This update covers 13 point defects in crystals that contain sulfur, with the substitution energy and maximum gap near the Fermi level of each calculated with PBE in SIESTA.

| crystal | crystal structure | defect | substitution energy (eV) | max. gap near the Fermi level (eV) |
|---|---|---|---|---|
| Zn3P2S8 | P-4n2 | Al-doped, cell of 26 atoms | 0.8 | 1.95 |
| Pb2SeS | R-3m | Te-doped, cell of 28 atoms | 0.6 | 0.54 |
| Ge3TeSeS | Cm | Ag-doped, −1.5% biaxial strain in the (11-20) plane, cell of 24 atoms | 0.4 | 0.54 |
| Zn3CdSeS3 | P3m1 | Mg-doped, +3% biaxial strain in the (0001) plane, cell of 32 atoms | -1.3 | 1.53 |
| Zn3Se2S | P3m1 | Br-doped, cell of 24 atoms | 1.3 | 1.37 |
| MgHgS2 | P-4m2 | Al-doped, cell of 32 atoms | -0.9 | 1.32 |
| Zn2CdS3 | R3 | Li-doped, cell of 24 atoms | 0.4 | 1.87 |
| HfPtSe2S2 | Imm2 | Al-doped, cell of 24 atoms | 2.1 | 0.29 |
| Mg2SeS | P3m1 | Br-doped, cell of 32 atoms | 1.5 | 2.64 |
| Al2CS | R3m | P-doped, −2% biaxial strain in the (0001) plane, cell of 28 atoms | -0.1 | 0.69 |
| Mg2TeS | Cm | Bi-doped, +2.4% biaxial strain in the (11-20) plane, cell of 32 atoms | 2.5 | 0.31 |
| Cu3AsS4 | Pmn2_1 | P-doped, cell of 32 atoms | -0.7 | 0.56 |
| CuAgS | Cmcm | Mn-doped, +1.5% biaxial strain in the (001) plane, cell of 24 atoms | 0.2 | 0.26 |

We see no clear relation between the maximum gap near the Fermi level and the substitution energy in this table. The maximum gap near the Fermi level ranges from 0.26 eV for Mn-doped CuAgS up to 2.64 eV for Br-doped Mg2SeS. For the 4 crystals that contain zinc, the maximum gap near the Fermi level comes to 1.68 eV on average, against 0.79 eV for the remaining ones.